Table of maximum zone-centre phonon frequency without LO shift, minimum optical phonon frequency, volume per atom and formation energy for crystals of three elements

We ran revPBE calculations in GPAW for 7 crystals of three elements, and the table gives their maximum zone-centre phonon frequency without LO shift, minimum optical phonon frequency, volume per atom and formation energy.

| crystal | structure | max. phonon at Γ, no LO shift (cm⁻¹) | min. optical phonon at Γ (cm⁻¹) | volume per atom (Å³) | formation energy (eV/atom) |
|---|---|---|---|---|---|
| AlBiSb2 | P-4m2 | 269 | 42.46 | 37.56 | 0.07 |
| InAlSb2 | P-4m2 | 296 | 51.47 | 33.58 | -0.16 |
| Mg4GeSn | P4/mmm | 293 | 80.75 | 24.66 | -0.20 |
| Hf2ZnSi | P4/mmm | 263 | 80.12 | 18.23 | -0.28 |
| InCuTe2 | P-4m2 | 164 | 46.80 | 32.02 | -0.30 |
| Zn2TeSe | P3m1 | 192 | 46.35 | 27.20 | -0.56 |
| TiNiSi | half-Heusler | 325 | 290.15 | 14.68 | -0.75 |

The volume per atom and the formation energy tend to rise together: a larger volume per atom usually comes with a higher formation energy. Compare InCuTe2 with Mg4GeSn. With 32.02 Å³, InCuTe2 has a larger volume per atom than Mg4GeSn (24.66 Å³), and still its formation energy of -0.30 eV/atom is lower than that of Mg4GeSn, which is -0.20 eV/atom. Another case that does not fit is Zn2TeSe compared with Hf2ZnSi. With 27.20 Å³, Zn2TeSe has a larger volume per atom than Hf2ZnSi with 18.23 Å³, and still the formation energy of Zn2TeSe (-0.56 eV/atom) is lower than that of Hf2ZnSi (-0.28 eV/atom). The highest formation energy in the table belongs to AlBiSb2, at 0.07 eV/atom. At the other end is TiNiSi, with -0.75 eV/atom. revPBE typically overestimates volumes slightly, so the densities it gives are slightly too low.